### Crystals of three elements: density, volume per atom and formation energy

This table holds calculated density, volume per atom and formation energy for 13 crystals of three elements. The method was rev-vdW-DF2, and the program was VASP. Mean atomic mass is a property of the formula, not an output of the calculations.

```
crystal   structure  density (g/cm³)  volume per atom (Å³)  mean atomic mass (u)  formation energy (eV/atom)
GePbBi2         R3m            8.426                34.380                   174                      0.2543
Ge4Te3S          Pm            5.557                26.348                    88                     -0.1377
NiPt3Te4        R3m           10.722                22.347                   144                     -0.2673
W4Te3Se5         Cm            9.293                22.530                   126                     -0.3487
HfSn3Se8      P-3m1            6.197                26.046                    97                     -0.5478
Zr2GaC     P6_3/mmc            6.493                16.890                    66                     -0.8108
Ta3ReS8       P-6m2            7.189                18.969                    82                     -1.0053
Mo3Se4O5       Amm2            4.482                21.107                    57                     -1.1179
Sn8TeO7          Cm            5.328                23.167                    74                     -1.1732
NiPO3          C2/m            4.287                10.666                    28                     -1.4216
MnSbO3         P4mm            6.057                12.320                    45                     -1.4616
MnPO3          C2/m            3.734                11.910                    27                     -1.7123
ScSbO3         P4mm            5.104                13.972                    43                     -2.4184
```

Top of the range in density: NiPt3Te4, 10.722 g/cm³. Bottom: MnPO3, 3.734 g/cm³. A higher mean atomic mass usually goes with a higher density in this table. Compare Ge4Te3S and Zr2GaC. Ge4Te3S has the higher mean atomic mass, 88 u against 66 u. Its density, 5.557 g/cm³, is still lower than the 6.493 g/cm³ of Zr2GaC. The volume per atom is 26.348 Å³ for Ge4Te3S and 16.890 Å³ for Zr2GaC. The extra room outweighs the heavier atoms. That is why Ge4Te3S is the less dense crystal.